## Maximum atomic spin moment, mean nearest-neighbour distance and work function of single layers

The following table holds 12 single layers. For each of them the maximum atomic spin moment, mean nearest-neighbour distance and work function were calculated with PBE+D3(BJ), and the program used was the unnamed code.

```
crystal,max. spin moment of an atom (μB),mean nearest-neighbour distance (Å),work function (eV)
MnS2,2.661,2.3221,5.675
VBrO,1.498,2.1343,4.923
VClO,1.494,2.0813,5.185
NiPS3,1.240,2.1286,5.185
HfVS4,0.959,2.4192,5.819
TiBr3,0.811,2.5732,4.949
TiCl3,0.759,2.4149,5.202
TiVSnS6,0.756,2.4028,5.879
VSnS4,0.739,2.4146,5.955
Ta3VSe8,0.665,2.5413,4.801
LaCeTe6,0.547,3.1666,4.792
VSe2,0.522,2.4757,4.953
```

As a rule of thumb, a larger mean nearest-neighbour distance goes with a smaller maximum atomic spin moment in this table, with some exceptions. One exception: HfVS4 has a larger mean nearest-neighbour distance than TiVSnS6 (2.4192 Å against 2.4028 Å), while its maximum atomic spin moment is larger (0.959 μB against 0.756 μB).